**Computed Poisson's ratio, bulk modulus and shear modulus for crystals of three elements**

The table holds 13 crystals of three elements with their Poisson's ratio, bulk modulus and shear modulus, all calculated with vdW-DF3-opt2 using Quantum ESPRESSO.

| crystal | Poisson's ratio | bulk modulus (GPa) | shear modulus (GPa) |
|---|---|---|---|
| Zr2CN (P4/mmm) | 0.208 | 246 | 178.70 |
| PtIrSi (half-Heusler) | 0.337 | 245 | 89.74 |
| InNi2Cu (P4/mmm) | 0.313 | 156 | 66.71 |
| TiPtGe (half-Heusler) | 0.334 | 160 | 59.85 |
| Zn3CdO4 (Pm-3m) | 0.342 | 164 | 57.95 |
| Zn2BeS3 (Imm2) | 0.280 | 81 | 42.06 |
| InNiSb (half-Heusler) | 0.330 | 87 | 33.26 |
| Ca3SnSe4 (Pm-3m) | 0.247 | 53 | 32.29 |
| GaInS3 (P6_3/mmc) | 0.348 | 75 | 25.41 |
| GaAgSe2 (P-4m2) | 0.368 | 55 | 15.99 |
| GaInSe3 (P6_3/mmc) | 0.380 | 58 | 15.11 |
| GaAgTe2 (P-4m2) | 0.360 | 45 | 13.92 |
| HgCdSe2 (P-4m2) | 0.377 | 48 | 12.79 |

The Poisson's ratio of GaInSe3, 0.380, is the highest Poisson's ratio here, while that of Zr2CN, 0.208, is the lowest Poisson's ratio. Crystals with a higher shear modulus mostly have a lower Poisson's ratio, though not in every case. PtIrSi and Ca3SnSe4 do not fit the trend: shear modulus 89.74 GPa against 32.29 GPa, yet Poisson's ratio 0.337 against 0.247, so the Poisson's ratio of PtIrSi is higher.